This table holds calculated mean nearest-neighbour distance and maximum atomic spin moment for 9 crystals that contain vanadium. The method was LDA, and the program was VASP 6.6.1.

```
crystal,mean nearest-neighbour distance (Å),max. spin moment of an atom (μB)
VMnO4 (Cmcm),1.740,1.93
Ti2NbVCr2N6 (P3m1),2.052,1.92
VOF (R-3m),2.041,1.90
VGaAg2Te4 (I-4),2.612,1.78
HfV2WO8 (Cmmm),1.946,1.34
RbVMnO6 (Imma),1.927,0.90
VO2 (P4_2/mnm),1.884,0.56
RbVNiO6 (Imma),1.930,0.35
NbVO4 (P-6m2),2.005,0.12
```

The table shows no clear tendency connecting maximum atomic spin moment with mean nearest-neighbour distance. At the ends of the mean nearest-neighbour distance range stand VMnO4, with 1.740 Å, and VGaAg2Te4, with 2.612 Å.